# Calculated volumes per atom of crystals of four elements

The volumes per atom of 10 crystals of four elements are given below. These values come from calculations with LDA in CP2K 2026.2. The calculations do not produce the mean atomic mass. That value is fixed by the composition of each crystal.

```
crystal       structure  mean atomic mass (u)  volume per atom (Å³)
YScAlN3            P2/m                 33.81                  11.0
Si5Ge3PbC3           Cm                 50.13                  16.0
Ga3In2As2N3         R3m                 63.07                  16.3
La2YCu3O6          C2/m                 54.45                  16.5
AlGa2In2As5        Imm2                 77.07                  24.3
AlGaIn2As4        P-42m                 78.25                  24.8
Ge2As2Te4S          R3m                 93.06                  25.3
Sb4Te2Se3S           Pm                101.12                  27.0
Ga2InSb2As         P3m1                 95.45                  27.9
Cs2Ge2Br3Cl3      P-4m2                 75.71                  29.3
```

The volume per atom and the mean atomic mass go roughly hand in hand here. A larger volume per atom generally comes with a higher mean atomic mass. Cs2Ge2Br3Cl3 and Ge2As2Te4S run against this tendency. Although Cs2Ge2Br3Cl3 has the larger volume per atom (29.3 Å³, compared with 25.3 Å³ for Ge2As2Te4S), its mean atomic mass of 75.71 u is lower than the 93.06 u of Ge2As2Te4S.